# Bulk modulus and Debye temperature of selected crystals of space group Cm

The table below lists bulk modulus and Debye temperature for 13 crystals of space group Cm, calculated with MACE-MPA-0 in MACE 0.3.16.

| crystal | bulk modulus (GPa) | elastic Debye temperature (K) |
|---|---|---|
| GeSnPb3 | 30 | 103.19 |
| CdCu2SnSe3S | 52 | 213.67 |
| Ni3Ag2Sn2 | 83 | 220.11 |
| AlIn5As6 | 55 | 227.91 |
| AlIn5As2P4 | 68 | 276.48 |
| Al2Ga5InAs8 | 66 | 290.66 |
| Y5ScAs3Te3 | 67 | 295.20 |
| WMoSbAsP2 | 145 | 369.30 |
| ZrW3Si4Ge | 186 | 393.67 |
| Zr2HfMoN4 | 264 | 519.21 |
| YSc2Al3N6 | 156 | 519.29 |
| CrMoCN | 232 | 541.82 |
| Li3Al2GaO6 | 85 | 564.92 |

Debye temperature ranges from 103.19 K for GeSnPb3 to 564.92 K for Li3Al2GaO6. Debye temperature tends to follow bulk modulus: the entries with a higher bulk modulus mostly show a higher Debye temperature.

Ni3Ag2Sn2 goes against this: its bulk modulus is higher than that of Al2Ga5InAs8 (83 GPa against 66 GPa), yet its Debye temperature is lower (220.11 K against 290.66 K). ZrW3Si4Ge and Li3Al2GaO6 are another exception: ZrW3Si4Ge has the higher bulk modulus (186 GPa against 85 GPa), yet its Debye temperature is lower (393.67 K against 564.92 K). For the 3 entries that contain nitrogen, the average Debye temperature comes to 526.77 K, and for the remainder to 295.51 K. These results don't establish that all the crystals can be made. A few exist only on paper.